# A survey of crystals of space group P31m that contain phosphorus by calculated lattice parameter c, Poisson's ratio and transverse speed of sound

For 10 crystals of space group P31m that contain phosphorus, the lattice parameter c, Poisson's ratio and transverse speed of sound listed here were calculated with PET-OMat-S, using UPET.

```
crystal	c (Å)	Poisson's ratio	transverse speed of sound (km/s)
Ga6PN5	5.42	0.233	4.09
Ga6P5N	6.20	0.234	3.57
Al3GaB2P6	6.10	0.235	4.68
Ga6Sb3As2P	6.91	0.249	2.47
Ga6Sb3AsP2	6.88	0.255	2.52
Al5GaP2N4	5.50	0.255	4.84
AlGa2In3P6	6.66	0.263	3.03
Al2In3BSb3P3	6.85	0.266	2.65
GaIn5As3P3	6.96	0.271	2.43
Al2GaIn3As3P3	6.81	0.273	2.73
```

Where the lattice parameter c is larger, the transverse speed of sound is usually lower. For Al3GaB2P6, the lattice parameter c of 6.10 Å exceeds the 5.42 Å of Ga6PN5, yet its transverse speed of sound is higher, 4.68 km/s against 4.09 km/s, contrary to the trend. Across the table, the lattice parameter c is largest for GaIn5As3P3 (6.96 Å) and smallest for Ga6PN5 (5.42 Å). Averaged over the 3 crystals that contain nitrogen, the lattice parameter c comes to 5.71 Å, while the others average 6.74 Å.